Crystals of two elements: volume per atom, minimum direct gap and density

Ran 15 crystals of two elements in ABINIT 10.8.3 with PBE+D2. The table lists the resulting volume per atom, minimum direct gap and density.

| crystal | volume per atom (Å³) | minimum direct gap (eV) | density (g/cm³) |
|---|---|---|---|
| Rb2Te (antifluorite) | 50.2 | 2.2 | 3.29 |
| Rb2Se (antifluorite) | 42.4 | 2.2 | 3.26 |
| Rb2S (antifluorite) | 37.9 | 2.5 | 2.96 |
| InTe (P6_3/mmc) | 34.4 | 0.6 | 5.86 |
| InSe (P6_3/mmc) | 28.5 | 0.7 | 5.65 |
| ZrCl4 (P2/c) | 28.2 | 3.6 | 2.74 |
| MoTe2 (R3m) | 25.4 | 1.1 | 7.65 |
| CaS (rock salt) | 22.9 | 3.2 | 2.62 |
| BeTe (wurtzite) | 22.2 | 2.8 | 5.11 |
| GaP (wurtzite) | 19.9 | 1.4 | 4.21 |
| BeSe (wurtzite) | 17.1 | 4.0 | 4.28 |
| Li2S (antifluorite) | 15.5 | 4.3 | 1.65 |
| BeS (wurtzite) | 14.3 | 5.1 | 2.39 |
| GaN (rock salt) | 9.6 | 2.6 | 7.26 |
| MgO (rock salt) | 9.3 | 4.9 | 3.62 |

BeS has the largest minimum direct gap in the table, 5.1 eV. InTe has the smallest, 0.6 eV. Trend: larger volume per atom, smaller minimum direct gap. It holds for most rows, not all. Rb2S and MoTe2 go against this. Volume per atom: 37.9 Å³ for Rb2S, 25.4 Å³ for MoTe2. Minimum direct gap: 2.5 eV for Rb2S, 1.1 eV for MoTe2. So Rb2S has the larger volume per atom but the larger minimum direct gap. The 3 crystals that contain beryllium average 4.0 eV in minimum direct gap. The others average 2.4 eV. Similar volume per atom, different minimum direct gap: InSe (28.5 Å³, 0.7 eV) and ZrCl4 (28.2 Å³, 3.6 eV).